**Table of elastic constant C12, elastic constant C44, Young's modulus and volume per atom for crystals of four elements**

For 14 crystals of four elements, the elastic constant C12, elastic constant C44, Young's modulus and volume per atom were calculated in UPET with PET-OMat-S, and the table collects the results.

```
crystal,C12 (GPa),C44 (GPa),Young's modulus (GPa),volume per atom (Å³)
Cs2InAuI6 (P4/mmm),11,5.82,20.1,43.2
Cd5HgSe4S2 (P3m1),38,13.90,41.7,28.8
ZnPbSeS (R3m),31,9.53,37.5,26.7
CaHfAg2Sn4 (P4/mmm),56,17.71,53.6,23.2
Hf4In2BO (P-3m1),65,60.04,134.9,18.2
KLiHfN2 (P-4m2),62,6.59,63.9,17.5
V4Ni4Si3Sn (P-43m),110,79.76,190.6,14.5
TiTaNb2C2 (P3m1),103,53.06,210.2,13.9
Ti2VMoSi8 (P4/mmm),166,157.76,221.7,13.8
SrLuFe2O5 (P4/mmm),151,48.13,152.4,12.6
ZnCr4CoO8 (F-43m),129,97.30,210.1,10.9
ZrNb4CrN6 (P3m1),207,124.58,254.3,10.8
TiNb3CN3 (P4/mmm),137,88.53,338.1,10.8
VCr2WN2 (P4mm),283,118.93,396.5,10.3
```

At the top of the range in elastic constant C12 stood VCr2WN2 with 283 GPa, and at the bottom Cs2InAuI6 with 11 GPa. As a tendency, crystals with a higher elastic constant C12 showed a smaller volume per atom. Ti2VMoSi8 and ZnCr4CoO8 went against this. Ti2VMoSi8 had the higher elastic constant C12, 166 GPa against 129 GPa, but its volume per atom, 13.8 Å³, was larger than the 10.9 Å³ of ZnCr4CoO8.